## Worked example with crystals of space group R-3m that contain phosphorus: elastic constant C13, Poisson's ratio, elastic constant C44 and density

Below you will find 10 crystals of space group R-3m that contain phosphorus. Their elastic constant C13, Poisson's ratio, elastic constant C44 and density were calculated with PBEsol, and the unnamed code was the program used.

```
crystal,C13 (GPa),Poisson's ratio,C44 (GPa),density (g/cm³)
K4PbP2,7.72,0.28,7.05,2.728
K4CdP2,8.24,0.29,5.84,2.238
CsCd4P3,23.74,0.28,20.90,5.546
MgSn2P2,37.72,0.27,38.72,4.924
Sr3P2O8,55.08,0.29,45.02,4.584
In2AsP,62.46,0.32,45.84,6.500
Sc2PSe,62.90,0.23,79.26,4.388
Ni3Sn2P2,85.69,0.34,51.42,7.450
TaNb3P4,156.49,0.30,146.73,7.660
Ta2BP,163.93,0.25,170.87,12.095
```

A quick scan shows that the density ranges from 2.238 g/cm³ for K4CdP2 up to 12.095 g/cm³ for Ta2BP. Next, compare density and elastic constant C13. In this table, a higher density usually goes along with a higher elastic constant C13. Looking closely, CsCd4P3 and Sc2PSe do not fit the pattern. The density is 5.546 g/cm³ for CsCd4P3 and 4.388 g/cm³ for Sc2PSe, while the elastic constant C13 is 23.74 GPa for CsCd4P3 and 62.90 GPa for Sc2PSe, so the elastic constant C13 of CsCd4P3 is lower.